# Density, lattice parameter a and formation energy of crystals of space group Pm that contain carbon

Calculations with SevenNet-l3i5 in SevenNet were carried out for 9 crystals of space group Pm that contain carbon, and the resulting density, lattice parameter a and formation energy are collected in the table. No calculation is needed for the mean atomic mass, which is fixed by the formula of each crystal.

```
crystal       density (g/cm³)  mean atomic mass (u)  a (Å)  formation energy (eV/atom)
Sr2CaMgC4O12            3.277                 23.98  6.555                     -2.2013
Hf2CN                  13.087                 95.75  5.632                     -1.4611
Ti2Ta3NbC6             10.161                 66.96  5.437                     -0.7535
Ta2WCN2                14.029                 97.63  5.236                     -0.5294
Si3GeC2N8               3.673                 20.93  7.370                     -0.2126
TaSi3Ge2C2              5.748                 54.31  5.165                      0.1161
Si5C3                   2.804                 22.06  5.748                      0.1861
Si5GeSnC5               4.316                 32.65  5.584                      0.1939
WSiC2                   8.404                 58.99  5.686                      0.2260
```

Of all entries, Si3GeC2N8 has the largest lattice parameter a, at 7.370 Å, while TaSi3Ge2C2 has the smallest lattice parameter a, at 5.165 Å. Lattice parameter a and mean atomic mass run roughly against each other: the crystals with a larger lattice parameter a mostly have a lower mean atomic mass. An exception is found for Hf2CN and TaSi3Ge2C2: Hf2CN has the larger lattice parameter a of the two (5.632 Å against 5.165 Å), yet its mean atomic mass is higher (95.75 u against 54.31 u). A further exception is found for WSiC2 and Si5GeSnC5: WSiC2 has the larger lattice parameter a of the two (5.686 Å against 5.584 Å), yet its mean atomic mass is higher (58.99 u against 32.65 u). Averaged over the 3 crystals that contain tantalum, the lattice parameter a comes to 5.279 Å, while the other crystals give a mean of 6.096 Å.